Below are band gaps of 10 crystals of space group Pm. None of the values is measured. They were computed in GPAW 26.7.0 with r2SCAN. These calculations start from structures relaxed with LDA. Mean atomic mass is derived from the formula. It is not an output of the calculations.

\begin{tabular}{lrr}
\hline
crystal & mean atomic mass (u) & band gap (eV) \\
\hline
PdPt3Si4 & 100 & 0.0 \\
V2W3C2N3 & 72 & 0.0 \\
TaSiC2 & 58 & 0.0 \\
WSiC2 & 59 & 0.0 \\
Ni4SiGe3 & 60 & 0.0 \\
AlGaSbAs & 73 & 0.2 \\
Al2In2SbAs3 & 79 & 1.0 \\
GaIn5P6 & 69 & 1.2 \\
AlGa3As3P & 61 & 1.5 \\
GaAlN2 & 31 & 3.7 \\
\hline
\end{tabular}

The band gap and the mean atomic mass show no clear relation in this table. Split the table by whether the crystals contain gallium. The 4 that do average 1.7 eV in band gap. The rest average 0.2 eV.